Band gap, effective hole mass and formation energy of crystals of space group P2

The table lists the band gap, effective hole mass and formation energy of 13 crystals of space group P2, calculated with PBE in GPAW. Measured band gaps are usually larger than those from PBE. The calculations do not settle whether these crystals can be made, and some of them have never existed outside paper.

```
crystal       band gap (eV)  hole mass (mₑ)  formation energy (eV/atom)
CdHgTeS                 0.4            0.55                      −0.276
TiSiSe4                 0.5            0.80                      −0.464
SiSnSe4                 1.0            1.03                      −0.281
TiSiS4                  1.0            1.00                      −0.691
TaCu2AgTe2S2            1.3            0.58                      −0.440
SiGePbO6                1.5            3.10                      −1.537
SiSnCO6                 2.5            2.51                      −1.554
YTaNbAlO8               3.4            1.89                      −2.969
Lu2TaNbO8               3.6            1.97                      −3.155
ZrHf2SiO8               3.6            2.19                      −3.136
LaLuTa2O8               4.0            4.18                      −3.185
CaHfTa2O8               4.1            2.48                      −3.080
LuYTa2O8                4.1            2.97                      −3.221
```

Band gap and formation energy tend to move in opposite directions, a larger band gap mostly paired with a lower formation energy. Compare CaHfTa2O8 with Lu2TaNbO8: band gap 4.1 eV against 3.6 eV, formation energy −3.080 eV/atom against −3.155 eV/atom. The band gap of CaHfTa2O8 is larger, and still its formation energy is higher.